# The Fermi velocity and volume per atom of crystals that contain vanadium

Here we have 9 crystals that contain vanadium. For each one the table gives the Fermi velocity and volume per atom. These are calculated values, from LDA runs in GPAW.

| crystal | structure | mean Fermi velocity (×10⁵ m/s) | volume per atom (Å³) |
|---|---|---|---|
| VAl | P4/mmm | 3.60 | 13.5 |
| V3Mo | P4/mmm | 3.90 | 13.1 |
| VTe2 | CdI2 type | 3.04 | 22.7 |
| HfVN2 | P-6m2 | 3.40 | 9.7 |
| VPd2 | Immm | 4.14 | 13.5 |
| VIr3 | Cu3Au type | 4.72 | 13.4 |
| VGa | P4/mmm | 4.12 | 13.2 |
| TiVGe2 | P-6m2 | 3.99 | 14.5 |
| VBeFe2 | Heusler | 2.38 | 9.7 |

Look at the Fermi velocity and volume per atom columns side by side. No clear trend appears in this set.